Effective hole mass and band gap across a set of crystals that contain selenium

Calculated with LDA in Elk 10.4.9, the effective hole mass and band gap of 8 crystals that contain selenium are collected in the table below. Relaxation of the crystal structures had been done beforehand with PBEsol. Usually, LDA gives band gaps that are smaller than those measured.

| crystal | hole mass (mₑ) | band gap (eV) |
|---|---|---|
| Ba3SeS2 (P-6m2) | 1.73 | 1.9 |
| Ca3SeS2 (P-6m2) | 0.66 | 1.7 |
| Mg3SeS2 (P-6m2) | 0.51 | 1.8 |
| Mg2SeS (P4/mmm) | 0.40 | 2.0 |
| Cd3PbSeS3 (P3m1) | 0.39 | 0.9 |
| Y2Se3 (P-3m1) | 0.26 | 1.0 |
| ZnCd5Se4S2 (P3m1) | 0.19 | 0.4 |
| CdSe (wurtzite) | 0.13 | 0.4 |

Where the band gap is larger, the effective hole mass is usually larger too. The tendency does not hold for Mg2SeS and Ca3SeS2. Of the two, Mg2SeS has the larger band gap (2.0 eV against 1.7 eV), while its effective hole mass is smaller: 0.40 mₑ against 0.66 mₑ.